# Crystals that contain aluminium: volume per atom, density and formation energy

For 9 crystals that contain aluminium, we calculate the volume per atom, density and formation energy with r2SCAN, running the calculations in the unnamed plane-wave code, and collect the results in the table below. Unlike the other columns, the mean atomic mass needs no calculation beyond the formula itself.

```
crystal	structure	volume per atom (Å³)	mean atomic mass (u)	density (g/cm³)	formation energy (eV/atom)
ZrAl3	I4/mmm	17.2	43.04	4.15	-0.5329
TiAl2Co	Heusler	13.7	40.19	4.88	-0.2798
V3Al2MoN2	P3m1	11.8	41.34	5.81	-0.7250
TiNb2Al5Co4	Pm	13.7	50.36	6.12	-0.2364
Al2CuRu	Cmme	13.2	54.64	6.88	-0.5371
LuYAl2O6	I-42m	9.9	41.38	6.93	-3.5632
AlGa3Co4	Im-3m	11.4	58.99	8.57	-0.2698
AlCuRu2	Pmm2	13.3	73.17	9.17	-0.0736
Ta2AlRu	I4/mmm	16.0	122.49	12.68	-0.2138
```

No crystal here has a formation energy above that of AlCuRu2, -0.0736 eV/atom, and none falls below that of LuYAl2O6, -3.5632 eV/atom. Where the mean atomic mass is higher, the formation energy tends to be higher too. With a mean atomic mass of 54.64 u, Al2CuRu outranks TiAl2Co at 40.19 u. Its formation energy, however, comes out lower: -0.5371 eV/atom for Al2CuRu against -0.2798 eV/atom for TiAl2Co. Compare V3Al2MoN2 and LuYAl2O6: almost equal in mean atomic mass (41.34 u and 41.38 u), they part ways in formation energy (-0.7250 eV/atom and -3.5632 eV/atom).